# Calculated mean nearest-neighbour distance, density of states near the Fermi level and density for crystals that contain rhodium

Here are calculated values for 13 crystals that contain rhodium, covering mean nearest-neighbour distance, density of states near the Fermi level and density, obtained with PBE using SIESTA.

```
crystal	structure	mean nearest-neighbour distance (Å)	DOS within 0.2 eV of the Fermi level (states/eV per atom)	density (g/cm³)
Rh2IrSn	I4/mmm	2.7967	1.26	13.626
RhRu3	P-6m2	2.6528	0.88	12.141
RhO2	I4_1/amd	1.9930	0.79	6.094
Li4ZnRh2Pb	R3m	2.5713	0.33	6.987
Rh2P	antifluorite	2.4098	0.33	9.125
Rh3W	P6_3/mmc	2.7059	0.79	14.182
RhIr3	C2/m	2.7197	1.03	19.608
PtRhIr2	P4mm	2.7110	1.12	19.284
CoRh	P3m1	2.5528	1.35	10.522
RhGe	NiAs type	2.5483	0.38	8.835
YRh2	cubic Laves	2.8247	0.60	9.080
CoPt2Rh	C2/m	2.6972	1.34	15.970
Al2CuRh	P4mm	2.5400	0.43	6.504
```

- RhIr3 has the highest density in the table at 19.608 g/cm³, while RhO2 has the lowest at 6.094 g/cm³.
- Crystals with a larger mean nearest-neighbour distance tend to have a higher density as well, though the trend is not strict.
- This does not hold for YRh2 and CoPt2Rh: the mean nearest-neighbour distance of YRh2 is larger (2.8247 Å compared with 2.6972 Å), but its density is lower, 9.080 g/cm³ against 15.970 g/cm³.
- Rh3W and RhIr3 have nearly the same mean nearest-neighbour distance (2.7059 Å and 2.7197 Å), yet their density differs clearly, at 14.182 g/cm³ and 19.608 g/cm³.
- The mean density is 17.506 g/cm³ over the 3 crystals that contain iridium and 9.944 g/cm³ over the others.